Calculated work function and density of states near the Fermi level for films that contain platinum

The table below lists the calculated work function and density of states near the Fermi level of 10 films that contain platinum. All values were obtained with r2SCAN+SOC in the unnamed code. The atomic positions and cell shapes come from a prior relaxation at the r2SCAN level.

```json
[
  {"crystal": "YPt2Ge2(110)", "crystal structure": "P4/nmm", "film": "4.2 Å", "work function (eV)": 4.122, "DOS within 0.2 eV of the Fermi level (states/eV per atom)": 0.41},
  {"crystal": "PtRu3(100)", "crystal structure": "Imm2", "film": "8.1 Å", "work function (eV)": 4.755, "DOS within 0.2 eV of the Fermi level (states/eV per atom)": 1.36},
  {"crystal": "Al2Pt(311)", "crystal structure": "antifluorite", "film": "14.2 Å", "work function (eV)": 4.427, "DOS within 0.2 eV of the Fermi level (states/eV per atom)": 0.40},
  {"crystal": "InPt3(311)", "crystal structure": "Cu3Au type", "film": "6.0 Å", "work function (eV)": 4.921, "DOS within 0.2 eV of the Fermi level (states/eV per atom)": 0.80},
  {"crystal": "MgPd2Pt5(100)", "crystal structure": "I4/mmm", "film": "9.7 Å", "work function (eV)": 5.124, "DOS within 0.2 eV of the Fermi level (states/eV per atom)": 1.07},
  {"crystal": "BaPt4Si4(100)", "crystal structure": "I4/m", "film": "16.9 Å", "work function (eV)": 4.228, "DOS within 0.2 eV of the Fermi level (states/eV per atom)": 0.30},
  {"crystal": "MgNbPt2(110)", "crystal structure": "P4/mmm", "film": "8.1 Å", "work function (eV)": 4.503, "DOS within 0.2 eV of the Fermi level (states/eV per atom)": 0.70},
  {"crystal": "ScInPdPt(110)", "crystal structure": "F-43m", "film": "6.9 Å", "work function (eV)": 4.194, "DOS within 0.2 eV of the Fermi level (states/eV per atom)": 0.52},
  {"crystal": "PdPtSiGe(010)", "crystal structure": "Pmc2_1", "film": "6.1 Å", "work function (eV)": 4.271, "DOS within 0.2 eV of the Fermi level (states/eV per atom)": 0.42},
  {"crystal": "PaPt3(0001)", "crystal structure": "P6_3/mmc", "film": "10.1 Å", "work function (eV)": 4.381, "DOS within 0.2 eV of the Fermi level (states/eV per atom)": 0.67}
]
```

The spread in work function is bounded by YPt2Ge2(110), at 4.122 eV, and MgPd2Pt5(100), at 5.124 eV. As a rule, though not without exceptions, the density of states near the Fermi level rises with the work function. One departure from the rule concerns Al2Pt(311) and ScInPdPt(110). Although Al2Pt(311) has the larger work function (4.427 eV, compared with 4.194 eV), its density of states near the Fermi level of 0.40 states/eV per atom is lower than the 0.52 states/eV per atom of ScInPdPt(110).